For 15 crystals of two elements, we calculated mean nearest-neighbour distance and density with AM05 in SIESTA 5.4.2. The results are in the table. Unlike the other columns, the mean atomic mass follows directly from the formula.

```
crystal	mean nearest-neighbour distance (Å)	density (g/cm³)	mean atomic mass (u)
YMg (CsCl type)	3.2652	3.508	57
SnO2 (P4_2/nmc)	2.0711	7.153	50
Mg2Ge (antifluorite)	2.7717	3.071	40
TiAl (WC type)	2.8375	3.818	37
LaSb (rock salt)	3.2331	6.404	130
PtH (rock salt)	2.0699	18.359	98
BaCl2 (fluorite)	3.1657	3.539	69
AlMo3 (Fm-3m)	2.6947	8.677	79
InTe3 (R3m)	3.0584	6.821	124
CaCd2 (I4/mmm)	3.0725	6.039	88
GaCo (CsCl type)	2.4639	9.276	64
HfO2 (P4_2/nmc)	2.0570	10.650	70
Fe2Co (Fmmm)	2.4114	8.624	57
InSb (zinc blende)	2.8442	5.545	118
TiAl3 (I4/mmm)	2.6985	3.445	32
```

Crystals with a larger mean nearest-neighbour distance mostly have a lower density. LaSb and Mg2Ge break the trend. With 3.2331 Å, the mean nearest-neighbour distance of LaSb is larger than the 2.7717 Å of Mg2Ge. The density of LaSb is higher, though: 6.404 g/cm³ against 3.071 g/cm³. PtH and HfO2 match closely in mean nearest-neighbour distance, at 2.0699 Å and 2.0570 Å. In density they differ clearly, at 18.359 g/cm³ and 10.650 g/cm³.